### Calculated volume per atom and density of crystals of three elements

For 13 crystals of three elements, the volume per atom and density were calculated with PBE using the unnamed code. The results are given below. The mean atomic mass in the table is taken from the chemical formula, not from the calculations.

| crystal | volume per atom (Å³) | mean atomic mass (u) | density (g/cm³) |
|---|---|---|---|
| Mg2ZnO3 (Immm) | 9.8 | 27.0 | 4.58 |
| AlGa2N3 (I-4m2) | 11.4 | 34.7 | 5.07 |
| LiSi2B3 (R-3m) | 12.2 | 15.9 | 2.18 |
| Mg2Si3N3 (P-3m1) | 13.1 | 21.9 | 2.77 |
| LuBeSi4 (P4/mmm) | 16.4 | 49.4 | 4.99 |
| Zn4SeS3 (I-42m) | 21.0 | 54.6 | 4.32 |
| MgZn2S3 (P31m) | 21.1 | 41.9 | 3.29 |
| Mg5CdSe6 (P-3m1) | 21.4 | 59.0 | 4.58 |
| Mg2CdSe3 (I4/mmm) | 21.9 | 66.3 | 5.03 |
| CaCd3N (Pm-3m) | 22.2 | 78.3 | 5.85 |
| CaTl2H2 (P-3m1) | 23.0 | 90.2 | 6.51 |
| GeSn2P2 (I4/mmm) | 23.4 | 74.4 | 5.28 |
| Lu2SiBr2 (P4mm) | 43.1 | 107.6 | 4.14 |

Lu2SiBr2 shows the largest volume per atom, 43.1 Å³, while Mg2ZnO3 shows the smallest volume per atom, 9.8 Å³. In most cases, a higher mean atomic mass goes with a larger volume per atom. The tendency does not hold for Mg2ZnO3 and LiSi2B3. The mean atomic mass of Mg2ZnO3 is higher, 27.0 u against 15.9 u, but its volume per atom, 9.8 Å³, is smaller than that of LiSi2B3, 12.2 Å³. PBE usually gives volumes slightly larger than measured, and therefore densities slightly too low.